Below you'll find lattice parameter c and lattice parameter b for 12 crystals of space group Pmm2 that contain selenium. These are calculated values. I used Quantum ESPRESSO 7.5 with rev-vdW-DF2.

\begin{tabular}{lrr}
\hline
crystal & c (Å) & b (Å) \\
\hline
ReW2MoSe8 & 5.72 & 13.14 \\
Pb4Se3S & 4.33 & 12.26 \\
NbW2MoSe8 & 5.79 & 12.96 \\
TaNbWMoSe8 & 5.86 & 12.96 \\
Ta3MoTe2Se6 & 6.06 & 13.39 \\
NbReW2Se8 & 5.74 & 13.12 \\
W3MoSe8 & 5.72 & 13.10 \\
TaNbW2Se8 & 5.85 & 12.98 \\
WMo3Se8 & 5.72 & 13.08 \\
Sn4Se3S & 4.25 & 11.96 \\
Pt3MoTe2Se6 & 6.13 & 12.16 \\
W3MoTe2Se6 & 5.82 & 13.44 \\
\hline
\end{tabular}

There is no clear trend between lattice parameter c and lattice parameter b in these crystals. Calculations like these cannot show that every crystal here can be made. Some of them are only known on paper.